## Longitudinal speed of sound, minimum optical phonon frequency, elastic constant C11 and formation energy for a set of crystals that contain silicon

This table holds 14 crystals that contain silicon. The longitudinal speed of sound, minimum optical phonon frequency, elastic constant C11 and formation energy shown for each were calculated with MACE-MPA-0 in MACE.

| crystal | longitudinal speed of sound (km/s) | min. optical phonon at Γ (cm⁻¹) | C11 (GPa) | formation energy (eV/atom) |
|---|---|---|---|---|
| Pd3PtSi4 (R3) | 3.94 | 72.20 | 133.45 | −0.42 |
| Co3PdSi4 (R3) | 6.95 | 122.69 | 346.92 | −0.51 |
| W2Si3Ge (I4_1md) | 6.99 | 111.36 | 557.90 | −0.24 |
| NbSi3C4 (P-4m2) | 8.20 | 132.81 | 351.04 | −0.07 |
| Ti6SiGe2 (P-62m) | 6.97 | 135.71 | 265.21 | −0.67 |
| Ni2Si5 (P4/mmm) | 6.66 | 38.02 | 164.37 | −0.13 |
| Ni6Ru2Si3Ge (P3m1) | 5.45 | 60.83 | 297.44 | −0.39 |
| Pd3RuSi3Ge (R3) | 4.45 | 36.23 | 169.54 | −0.45 |
| Pd6Si2Ge (P-62m) | 4.84 | 27.64 | 222.13 | −0.62 |
| Si5SnC6 (P3m1) | 9.68 | 84.36 | 389.36 | −0.03 |
| SiCO4 (F-43m) | 11.40 | −201.70 | 237.30 | −1.84 |
| VCoNiSi6 (I4mm) | 6.96 | 137.07 | 200.29 | −0.30 |
| V3Co2NiSi3 (P3m1) | 6.12 | 84.93 | 201.39 | −0.24 |
| ZnAg2SiSe4 (I-4) | 3.60 | 21.80 | 69.68 | −0.40 |

Of all entries, W2Si3Ge has the highest elastic constant C11, at 557.90 GPa, and ZnAg2SiSe4 the lowest, at 69.68 GPa. A higher elastic constant C11 tends to come with a higher longitudinal speed of sound here, although the pattern is not strict. Not every pair fits. The longitudinal speed of sound of Ni6Ru2Si3Ge is lower than that of VCoNiSi6 (5.45 km/s against 6.96 km/s), although the elastic constant C11 of Ni6Ru2Si3Ge is higher (297.44 GPa against 200.29 GPa). The table lists the phonon frequencies. Where one of them is negative, the frequency is in fact imaginary, which shows that this form of the structure is not stable.